I ran r2SCAN+D3(BJ) calculations in GPAW for 8 elemental crystals and collected their bulk modulus, elastic constant C11 and mean nearest-neighbour distance in the table below.

| crystal | bulk modulus (GPa) | C11 (GPa) | mean nearest-neighbour distance (Å) |
|---|---|---|---|
| As (R-3m) | 44.40 | 146.27 | 2.513 |
| Te (P3_121) | 22.98 | 31.74 | 2.843 |
| Cd (hcp) | 54.55 | 138.52 | 2.961 |
| Li (bcc) | 13.97 | 15.01 | 2.973 |
| Tl (hcp) | 35.27 | 37.03 | 3.378 |
| Na (bcc) | 8.12 | 9.23 | 3.611 |
| Ca (fcc) | 18.84 | 23.85 | 3.907 |
| Sr (fcc) | 12.56 | 15.39 | 4.276 |

Crystals with a higher bulk modulus tend to have a higher elastic constant C11 as well, though not in every case. Not every crystal fits. Compared with As, Cd has a higher bulk modulus (54.55 GPa versus 44.40 GPa) but a lower elastic constant C11 (138.52 GPa versus 146.27 GPa). Cd has the highest bulk modulus in the table, at 54.55 GPa, and Na the lowest bulk modulus, at 8.12 GPa.